## Refractive index at 193 nm and median optical transition energy of crystals of three elements

Here are 10 crystals of three elements with their refractive index at 193 nm and median optical transition energy. Every value comes from an r2SCAN (shifted to the HSE06 gap) calculation in VASP.

```json
[
  {"crystal": "Mn3MoO6", "structure": "R-3", "refractive index at 193 nm": 1.9, "median optical transition energy (eV)": 2.31},
  {"crystal": "MoSiGe", "structure": "P3_212", "refractive index at 193 nm": 2.9, "median optical transition energy (eV)": 3.31},
  {"crystal": "CdSnP2", "structure": "P-4m2", "refractive index at 193 nm": 1.8, "median optical transition energy (eV)": 4.52},
  {"crystal": "CaWS4", "structure": "I4_1/a", "refractive index at 193 nm": 2.2, "median optical transition energy (eV)": 4.82},
  {"crystal": "MgGeP2", "structure": "I-42d", "refractive index at 193 nm": 2.0, "median optical transition energy (eV)": 5.13},
  {"crystal": "AlAgO2", "structure": "R-3m", "refractive index at 193 nm": 1.7, "median optical transition energy (eV)": 6.48},
  {"crystal": "LaSeO", "structure": "Cmce", "refractive index at 193 nm": 2.4, "median optical transition energy (eV)": 6.56},
  {"crystal": "Ti3Bi4O12", "structure": "I4/mmm", "refractive index at 193 nm": 2.6, "median optical transition energy (eV)": 7.08},
  {"crystal": "TiSnF6", "structure": "Fm-3m", "refractive index at 193 nm": 1.5, "median optical transition energy (eV)": 7.49},
  {"crystal": "SrSiO3", "structure": "cubic perovskite", "refractive index at 193 nm": 2.1, "median optical transition energy (eV)": 13.70}
]
```

SrSiO3 has the highest median optical transition energy in the table, 13.70 eV, while Mn3MoO6 has the lowest, 2.31 eV. Knowing the refractive index at 193 nm here tells you little about the median optical transition energy.